### Computed mean nearest-neighbour distance, minimum direct gap, surface energy and ionisation energy of films that contain scandium

The table lists the mean nearest-neighbour distance, minimum direct gap, surface energy and ionisation energy of 11 films that contain scandium, calculated with PBEsol in VASP 6.6.1.

```
crystal          crystal structure    film  mean nearest-neighbour distance (Å)  minimum direct gap (eV)  surface energy (J/m²)  ionisation energy (eV)
ScBN2(11-20)                  P3m1   9.1 Å                                1.604                    1.093                  -1.60                     2.6
LiScTe4(001)                P2_1/c   7.0 Å                                2.809                    0.724                   0.19                     4.9
LiScS2(11-20)                P-6m2  13.0 Å                                2.465                    1.383                   0.42                     5.1
ScTaO4(010)                   P2/c  11.4 Å                                1.933                    3.998                   0.94                     7.0
Sr2ScVO6(100)                 I4/m   8.3 Å                                1.967                    1.655                   0.98                     6.1
ScIn2Cu3O6(010)               C2/m   4.9 Å                                1.873                    0.835                   1.02                     4.6
LaScO3(100)                   Pnma  11.5 Å                                2.114                    3.735                   1.15                     5.6
Sc3Al2N5(010)                 Immm   4.4 Å                                2.076                    1.133                   1.19                     3.8
ScAlN2(110)                 P4/mmm   4.3 Å                                2.040                    1.072                   1.22                     3.5
Sc2TiSiO7(010)                  Cm   8.7 Å                                1.773                    3.886                   1.27                     6.4
YScAlN3(11-20)                P3m1   4.8 Å                                2.048                    0.632                   2.56                     3.5
```

ScTaO4(010) tops the table in minimum direct gap with 3.998 eV. YScAlN3(11-20) sits at the bottom with 0.632 eV. The minimum direct gap and the ionisation energy mostly increase together across the table. One exception is ScBN2(11-20) compared with LiScTe4(001). Its minimum direct gap is larger (1.093 eV against 0.724 eV), while its ionisation energy is lower (2.6 eV against 4.9 eV). Averaged over the 5 crystals that contain oxygen, the minimum direct gap is 2.822 eV. The other crystals average 1.006 eV.